For 12 crystals of four elements, the table lists volume per atom and density. These are calculated values, obtained with PET-OMat-S+D3(BJ) in UPET. The mean atomic mass isn't a calculated result, of course: it follows directly from the formula.

| crystal | volume per atom (Å³) | density (g/cm³) | mean atomic mass (u) |
|---|---|---|---|
| WMoTe2Se2 (P3m1) | 21.94 | 8.7 | 115 |
| In4CdAs4S (R3m) | 27.99 | 5.4 | 90 |
| GaIn3Se3S (P3m1) | 27.44 | 5.2 | 85 |
| GaIn3SeS3 (Pm) | 25.74 | 4.8 | 74 |
| ZnCd3SeS3 (Pmm2) | 24.48 | 4.9 | 72 |
| Ba2InBiO6 (Fm-3m) | 15.55 | 7.4 | 69 |
| Al2Ga3InAs6 (C2) | 23.72 | 4.8 | 69 |
| Ga2In2AsP3 (R3m) | 23.55 | 4.7 | 67 |
| Al2GaInP4 (R3m) | 21.47 | 3.5 | 45 |
| CaMg2HgO4 (R3m) | 11.73 | 6.3 | 44 |
| ZrSi4GeN8 (Pm) | 11.80 | 3.9 | 28 |
| H4CSN2 (Pmc2_1) | 10.54 | 1.5 | 10 |

Of all the crystals here, In4CdAs4S has the largest volume per atom (27.99 Å³) and H4CSN2 the smallest (10.54 Å³). In most cases a larger volume per atom goes with a higher mean atomic mass, although there are exceptions. GaIn3SeS3 goes against this: its volume per atom is larger than that of WMoTe2Se2 (25.74 Å³ against 21.94 Å³), yet its mean atomic mass is lower (74 u against 115 u). If you take the 7 crystals that contain indium, their mean volume per atom comes to 23.64 Å³, against 16.10 Å³ for the remainder.